In this section we compare 14 arsenic-doped crystals that contain phosphorus. With PET-OMat-S in UPET, we calculate their change in volume per atom and substitution energy, which the table lists.

| crystal | crystal structure | defect | change in volume (%) | substitution energy (eV) |
|---|---|---|---|---|
| Li3PO4 | Pmn2_1 | As-doped, cell of 32 atoms | 2.3 | 3.997 |
| LiPF6 | R-3 | As-doped, +3% biaxial strain in the (0001) plane, cell of 32 atoms | 1.3 | 2.823 |
| HfPN3 | Amm2 | As-doped, cell of 30 atoms | 1.8 | 2.552 |
| NiWP | P-62m | As-doped, cell of 27 atoms | 1.2 | 1.416 |
| InTlP2S7 | C2 | As-doped, cell of 33 atoms | 1.3 | 1.099 |
| MnNiP | P-62m | As-doped, cell of 27 atoms | 1.8 | 0.969 |
| Pd8PI | P-4 | As-doped, cell of 40 atoms | 0.7 | 0.794 |
| TiMoP2 | Imm2 | As-doped, cell of 36 atoms | 0.7 | 0.704 |
| Zn2PBr | R3m | As-doped, +1% biaxial strain in the (0001) plane, cell of 28 atoms | 0.0 | 0.199 |
| Au2P3 | C2/m | As-doped, cell of 30 atoms | 0.9 | 0.157 |
| LiMgP | half-Heusler | As-doped, cell of 48 atoms | 0.6 | 0.146 |
| CdGeP2 | I-42d | As-doped, cell of 32 atoms | 0.8 | 0.111 |
| Na4HgP2 | R-3m | As-doped, cell of 28 atoms | 1.0 | -0.097 |
| Sc2BiP | P6_3/mmc | As-doped, cell of 32 atoms | -1.5 | -0.809 |

As a rule, the table shows a larger change in volume per atom for crystals whose substitution energy is higher. The trend breaks for As-doped Zn2PBr and As-doped Na4HgP2. Although the substitution energy of As-doped Zn2PBr is higher (0.199 eV, compared with -0.097 eV for As-doped Na4HgP2), the change in volume per atom of As-doped Zn2PBr is smaller (0.0 %, compared with 1.0 %). Each defect is neutral, and its energy refers to exchange of atoms with the pure elements.